# Fermi velocity and density of states near the Fermi level: values for crystals that contain tungsten

Listed here are 13 crystals that contain tungsten with their Fermi velocity and density of states near the Fermi level. The values were calculated with TPSS, using Quantum ESPRESSO 7.5. Structural relaxation had been carried out earlier with r2SCAN.

| crystal | mean Fermi velocity (×10⁵ m/s) | DOS within 0.2 eV of the Fermi level (states/eV per atom) |
|---|---|---|
| AlWN2 (P3m1) | 2.36 | 0.68 |
| WP (zinc blende) | 3.51 | 1.38 |
| TaW3 (Cu3Au type) | 3.69 | 1.36 |
| RuW3 (P2/m) | 4.48 | 0.86 |
| WSi2 (fluorite) | 5.00 | 0.74 |
| WP (rock salt) | 5.56 | 1.02 |
| TiWSi2 (Pmm2) | 5.96 | 0.40 |
| WMo (CsCl type) | 6.29 | 0.52 |
| WP (WC type) | 6.61 | 0.40 |
| WMo (R-3m) | 6.79 | 0.75 |
| WP (NiAs type) | 6.85 | 0.38 |
| WN (WC type) | 7.08 | 0.51 |
| WSi2 (P6/mmm) | 7.78 | 0.43 |

- At one end of the range stands WSi2 (P6/mmm), with a Fermi velocity of 7.78 ×10⁵ m/s. At the other stands AlWN2, with 2.36 ×10⁵ m/s.
- A higher density of states near the Fermi level generally goes with a lower Fermi velocity in this table, with some exceptions.
- The tendency does not hold for WP (rock salt) and AlWN2. With a density of states near the Fermi level of 1.02 states/eV per atom, WP (rock salt) exceeds AlWN2 (0.68 states/eV per atom), while its Fermi velocity of 5.56 ×10⁵ m/s is higher than the 2.36 ×10⁵ m/s of AlWN2.